**Crystals of space group P3m1: Poisson's ratio, maximum zone-centre phonon frequency without LO shift and elastic constant C33**

Each row holds one of 21 crystals of space group P3m1, together with its Poisson's ratio, maximum zone-centre phonon frequency without LO shift and elastic constant C33. The values come from SevenNet-l3i5 calculations run in SevenNet.

| crystal | Poisson's ratio | max. phonon at Γ, no LO shift (cm⁻¹) | C33 (GPa) |
|---|---|---|---|
| Ta3VCN3 | 0.307 | 773 | 758 |
| HfTiCN | 0.285 | 787 | 498 |
| Co2RhIr | 0.336 | 296 | 480 |
| Co2RhRu | 0.355 | 293 | 427 |
| TiMoC | 0.322 | 619 | 352 |
| Y2Sc3GaN6 | 0.269 | 636 | 351 |
| GaB2SbP2 | 0.242 | 646 | 233 |
| InCoAu2 | 0.455 | 203 | 191 |
| Si11Sn | 0.281 | 424 | 148 |
| GaCuS2 | 0.335 | 366 | 140 |
| Zn4TeSeS2 | 0.352 | 302 | 104 |
| LiBSe2 | 0.377 | 717 | 102 |
| MnZnSO | 0.389 | 400 | 90 |
| Si7Sn9 | 0.340 | 395 | 89 |
| AgAuSn2 | 0.407 | 133 | 87 |
| SrZnAlSi2 | 0.332 | 299 | 85 |
| Mn4SeS3 | 0.405 | 279 | 85 |
| Cd5HgSe3S3 | 0.367 | 258 | 79 |
| ZnCuTe2 | 0.404 | 166 | 75 |
| MgHg2SeS2 | 0.353 | 287 | 73 |
| Zn2CdHg3Te6 | 0.342 | 154 | 68 |

The highest Poisson's ratio in the table belongs to InCoAu2, at 0.455, and the lowest to GaB2SbP2, at 0.242. As a tendency, maximum zone-centre phonon frequency without LO shift drops as Poisson's ratio grows. Entries with a higher Poisson's ratio generally show a lower maximum zone-centre phonon frequency without LO shift. Not every pair follows this. LiBSe2 has a higher Poisson's ratio than SrZnAlSi2, 0.377 against 0.332, yet its maximum zone-centre phonon frequency without LO shift is higher: 717 cm⁻¹ against 299 cm⁻¹. A mean Poisson's ratio of 0.282 is found for the 3 crystals that contain gallium, and one of 0.356 for all others.

These results say nothing about whether each crystal can be made. A number of them exist only on paper.